Here are 19 films with (100) faces that contain nitrogen. The surface energy, band gap and density of states near the Fermi level in each row come from r2SCAN calculations run in VASP.

| crystal | crystal structure | film | surface energy (J/m²) | band gap (eV) | DOS within 0.2 eV of the Fermi level (states/eV per atom) |
|---|---|---|---|---|---|
| Ti3CN2(100) | C2/m | 13.5 Å | 3.5 | 0.0 | 0.3 |
| Ta3WN4(100) | Imm2 | 4.4 Å | 3.1 | 0.0 | 0.7 |
| Ta2W2CN3(100) | Imm2 | 7.3 Å | 3.1 | 0.0 | 0.4 |
| ZrHf3Ti2N6(100) | C2/m | 9.4 Å | 2.9 | 0.0 | 0.4 |
| Nb2CN(100) | Imm2 | 4.5 Å | 2.9 | 0.0 | 0.7 |
| V8N(100) | P4_2/mnm | 8.6 Å | 2.9 | 0.0 | 1.0 |
| HfTiN2(100) | C2/m | 13.9 Å | 2.8 | 0.0 | 0.4 |
| Ti5MoN6(100) | C2/m | 8.9 Å | 2.8 | 0.0 | 0.5 |
| VWN2(100) | Imm2 | 9.8 Å | 2.8 | 0.0 | 0.4 |
| Hf2TiN3(100) | P2_1/m | 16.2 Å | 2.7 | 0.0 | 0.4 |
| ZrTiN(100) | Pmn2_1 | 7.9 Å | 2.4 | 0.0 | 0.8 |
| Ti2VMoN2(100) | Imm2 | 8.0 Å | 2.0 | 0.0 | 0.8 |
| Ti3MoN2(100) | Imm2 | 6.2 Å | 2.0 | 0.0 | 0.7 |
| Hf4N3(100) | I4/mmm | 6.7 Å | 1.7 | 0.0 | 0.5 |
| Hf6CN5(100) | C2/m | 13.5 Å | 1.5 | 0.0 | 0.2 |
| Nb3MoCN2(100) | I4mm | 4.4 Å | 1.5 | 0.0 | 0.5 |
| ZrTi2N3(100) | C2/m | 6.5 Å | 1.3 | 0.0 | 0.4 |
| CaN2(100) | I4/mmm | 8.9 Å | 0.7 | 0.0 | 0.6 |
| Au4IN(100) | I-4m2 | 14.4 Å | 0.5 | 0.0 | 0.1 |

- The surface energy ranges from 0.5 J/m² for Au4IN(100) up to 3.5 J/m² for Ti3CN2(100).
- In this table the density of states near the Fermi level and the surface energy show no clear relation.
- Mean surface energy: 3.0 J/m² for the 3 crystals that contain tungsten, 2.1 J/m² for all others.